We report the maximum shift of a host atom, outward shift of the neighbours and maximum gap near the Fermi level of 8 selenium vacancies. The values were obtained from PBE calculations in VASP 6.6.1.

| crystal | crystal structure | defect | max. shift of a host atom (Å) | mean outward shift of neighbours (Å) | max. gap near the Fermi level (eV) |
|---|---|---|---|---|---|
| Cd2SeS | R3m | Se vacancy, cell of 27 atoms | 0.637 | -0.310 | 1.31 |
| ZnCd4TeSe4 | R3m | Se vacancy (site 3 of 4), cell of 29 atoms | 0.667 | -0.302 | 0.25 |
| Cd3SeS2 | P3m1 | Se vacancy, cell of 23 atoms | 0.495 | -0.248 | 0.97 |
| ZnCdSeS | P3m1 | Se vacancy (next to 4 Cd), cell of 31 atoms | 0.700 | -0.213 | 1.26 |
| Zn5CdSe2S4 | P3m1 | Se vacancy (next to 4 Zn), cell of 35 atoms | 0.690 | -0.193 | 1.20 |
| ZnHgSeS | R3m | Se vacancy, cell of 27 atoms | 2.160 | -0.177 | 0.80 |
| HgCdSe2 | P3m1 | Se vacancy (next to 1 Cd and 3 Hg), cell of 35 atoms | 1.753 | -0.102 | 0.53 |
| ZnCd2HgSe4 | P3m1 | Se vacancy (next to 1 Cd and 3 Hg), cell of 31 atoms | 1.129 | -0.099 | 0.83 |

The maximum shift of a host atom mostly increases with the outward shift of the neighbours, so a larger outward shift of the neighbours usually means a larger maximum shift of a host atom. The tendency does not hold for the Se vacancy in ZnCd2HgSe4 and the Se vacancy in ZnHgSeS. Although the Se vacancy in ZnCd2HgSe4 has a larger outward shift of the neighbours, -0.099 Å compared with -0.177 Å, its maximum shift of a host atom of 1.129 Å is smaller than the 2.160 Å of the Se vacancy in ZnHgSeS. Across the table, the outward shift of the neighbours spans from -0.310 Å for the Se vacancy in Cd2SeS up to -0.099 Å for the Se vacancy in ZnCd2HgSe4.